**Results for crystals with the hcp structure (lattice parameter c, Fermi velocity and mean nearest-neighbour distance)**

Here are 15 crystals with the hcp structure. For each I give the lattice parameter c, Fermi velocity and mean nearest-neighbour distance as I calculated them at the r2SCAN+rVV10 level with VASP 6.6.1.

```
crystal  c (Å)  mean Fermi velocity (×10⁵ m/s)  mean nearest-neighbour distance (Å)
Fe       3.839                            3.83                                 2.38
Co       4.004                            3.91                                 2.45
Ni       4.061                            2.55                                 2.44
Cu       4.115                           10.50                                 2.52
Os       4.318                            8.17                                 2.68
Ir       4.433                            5.50                                 2.72
Ti       4.627                            3.19                                 2.87
Al       4.628                           15.27                                 2.82
Zn       4.801                           15.26                                 2.61
Au       4.850                           13.87                                 2.88
Mg       5.134                           10.12                                 3.15
Li       5.147                            8.44                                 3.07
Sc       5.175                            2.40                                 3.22
Cd       5.701                           15.06                                 2.95
Yb       6.290                            3.50                                 3.79
```

I see a general trend: a larger lattice parameter c usually comes with a larger mean nearest-neighbour distance. Zn and Ir don't fit the trend. Although Zn has the larger lattice parameter c (4.801 Å versus 4.433 Å), its mean nearest-neighbour distance is smaller: 2.61 Å against 2.72 Å. The mean nearest-neighbour distance ranges from 2.38 Å for Fe up to 3.79 Å for Yb.